**Crystals of three elements: calculated elastic constant C12, density of states near the Fermi level and longitudinal speed of sound**

Using VASP with PBEsol, we calculated the elastic constant C12, density of states near the Fermi level and longitudinal speed of sound of 9 crystals of three elements, and the results are collected in the table.

\begin{tabular}{lrrr}
\hline
crystal & C12 (GPa) & DOS within 0.2 eV of the Fermi level (states/eV per atom) & longitudinal speed of sound (km/s) \\
\hline
Ca2HgSb (Heusler) & 35.93 & 0.7 & 3.08 \\
LiPdSn2 (Heusler) & 74.27 & 0.5 & 3.58 \\
La3AlC (Pm-3m) & 35.28 & 0.8 & 4.35 \\
YAg3B (Pm-3m) & 60.18 & 0.4 & 4.42 \\
ScCuAs2 (P4/nmm) & 70.62 & 0.3 & 5.25 \\
MnCoS (half-Heusler) & 146.51 & 0.6 & 5.43 \\
CoNiPd (P3m1) & 154.38 & 1.2 & 5.76 \\
NbCoRu2 (P4/mmm) & 221.60 & 1.1 & 6.50 \\
Zr2CN (P4/mmm) & 161.90 & 0.3 & 8.37 \\
\hline
\end{tabular}

Of the entries, 3 contain cobalt. Their mean density of states near the Fermi level is 1.0 states/eV per atom, against 0.5 states/eV per atom for the remainder. No clear relation between elastic constant C12 and density of states near the Fermi level appears in this table.